Calculated band gaps of crystals of space group R3m that contain chlorine

Calculations with r2SCAN, run in GPAW 26.7.0, provide the band gaps of the 10 crystals of space group R3m that contain chlorine listed below. The underlying structures are those obtained from an earlier relaxation with PBEsol. Mean atomic masses are fixed by the chemical formula and therefore require no calculation.

\begin{tabular}{lrr}
\hline
crystal & band gap (eV) & mean atomic mass (u) \\
\hline
KClO3 & 5.480 & 25 \\
Mg2PCl & 0.684 & 29 \\
Mg2AsCl & 0.390 & 40 \\
Mg2SbCl & 0.924 & 51 \\
Cu3TeS3Cl & 0.892 & 56 \\
CsMnCl3 & 2.897 & 59 \\
Cd2PCl & 0.000 & 73 \\
Mg2BiCl & 0.669 & 73 \\
Cd2AsCl & 0.000 & 84 \\
Cd2SbCl & 0.000 & 96 \\
\hline
\end{tabular}

As a rule, those crystals whose mean atomic mass is higher have a band gap that is smaller. Not every crystal fits. CsMnCl3 has a higher mean atomic mass than Mg2PCl (59 u against 29 u), but a larger band gap (2.897 eV against 0.684 eV).